Calculated with PBE in GPAW, the elastic constant C44, volume per atom, Young's modulus and density of 12 crystals of space group Fm-3m are collected in the table below.

```
crystal     C44 (GPa)  volume per atom (Å³)  Young's modulus (GPa)  density (g/cm³)
Mn3Al          136.06                 11.70                  230.0             6.81
NaCd3           22.85                 23.12                   23.4             6.47
CaSb2O6         79.82                 13.44                  256.1             5.21
Li3Bi           40.76                 19.05                   51.2             5.01
Cs2PtI6          4.74                 45.38                    9.7             4.97
CaNb2O6         68.45                 13.71                  254.7             4.33
Cs2ReCl6         5.58                 32.72                   12.6             3.75
Rb2CaZnBr6       9.73                 33.57                   26.8             3.74
Na6CdCl8        10.71                 24.51                   29.6             2.41
Li6NiCl8        20.10                 18.08                   43.9             2.35
Li3Ga           30.44                 16.25                   41.1             2.31
Li6MnCl8        20.16                 18.50                   41.4             2.27
```

Among these crystals, Mn3Al has the highest elastic constant C44, at 136.06 GPa, while Cs2PtI6 has the lowest, at 4.74 GPa. Crystals with a larger volume per atom mostly have a lower elastic constant C44. Compare NaCd3 and Li6NiCl8. Although the volume per atom of NaCd3 is larger (23.12 Å³ against 18.08 Å³), its elastic constant C44 (22.85 GPa) is higher than the 20.10 GPa of Li6NiCl8. On average, the elastic constant C44 is 14.14 GPa for the 4 crystals that contain chlorine and 49.11 GPa for the rest.